### Results for crystals of space group R-3: linear thermal expansion coefficient at 300 K, electronic permittivity and effective hole mass

Here you find 7 crystals of space group R-3. For each of them, the linear thermal expansion coefficient at 300 K, electronic permittivity and effective hole mass were calculated with PBEsol in VASP, and the table shows the results.

```
crystal   linear thermal expansion at 300 K (×10⁻⁶/K)  electronic relative permittivity  hole mass (mₑ)
MgSiS3                                           9.82                              7.40           0.666
TiZnO3                                           9.14                              5.90           1.424
ZnGeO3                                           8.43                              4.41           2.107
MgGeO3                                           7.50                              3.61           1.998
ZnCdC2O6                                         9.66                              3.45           1.698
CaSnB2O6                                         5.43                              3.33           2.440
CaCdC2O6                                         7.63                              3.08           1.944
```

The linear thermal expansion coefficient at 300 K ranges from 5.43 ×10⁻⁶/K for CaSnB2O6 to 9.82 ×10⁻⁶/K for MgSiS3. In most cases, the crystals whose effective hole mass is larger are those whose linear thermal expansion coefficient at 300 K is smaller. ZnGeO3 and MgGeO3 go against this tendency. The effective hole mass is 2.107 mₑ for ZnGeO3 and 1.998 mₑ for MgGeO3, so it is larger for ZnGeO3, but the linear thermal expansion coefficient at 300 K of ZnGeO3 is larger: 8.43 ×10⁻⁶/K compared with 7.50 ×10⁻⁶/K.

Calculations of this kind do not tell us whether all of these crystals can be made. Some of them exist only on paper.